# Crystals with the cubic perovskite structure: refractive index at 589 nm and median optical transition energy

For this report, the refractive index at 589 nm and median optical transition energy of 8 crystals with the cubic perovskite structure were calculated with r2SCAN (shifted to the evGW0@r2SCAN gap) using VASP 6.6.1, and the results are collected in the following table.

\begin{tabular}{lrr}
\hline
crystal & refractive index at 589 nm & median optical transition energy (eV) \\
\hline
RbCdF3 & 1.4 & 18.56 \\
KCdF3 & 1.4 & 18.14 \\
CsCdF3 & 1.5 & 16.81 \\
NaCdF3 & 1.3 & 16.27 \\
YAlO3 & 2.0 & 11.13 \\
LaAlO3 & 2.0 & 10.93 \\
SnPbO3 & 2.3 & 7.73 \\
PbZrO3 & 2.6 & 6.59 \\
\hline
\end{tabular}

The median optical transition energy and the refractive index at 589 nm appear to be inversely linked, since a higher median optical transition energy generally comes with a lower refractive index at 589 nm in this set. Not all crystals fit this pattern, as the case of RbCdF3 and NaCdF3 shows: the median optical transition energy of RbCdF3 is higher (18.56 eV against 16.27 eV), while its refractive index at 589 nm is higher (1.4 against 1.3). The mean refractive index at 589 nm of the other crystals is 2.2, while the 4 that contain cadmium reach a mean of 1.4. The refractive index at 589 nm ranges from 1.3 for NaCdF3, which has the lowest refractive index at 589 nm, up to 2.6 for PbZrO3, which has the highest refractive index at 589 nm.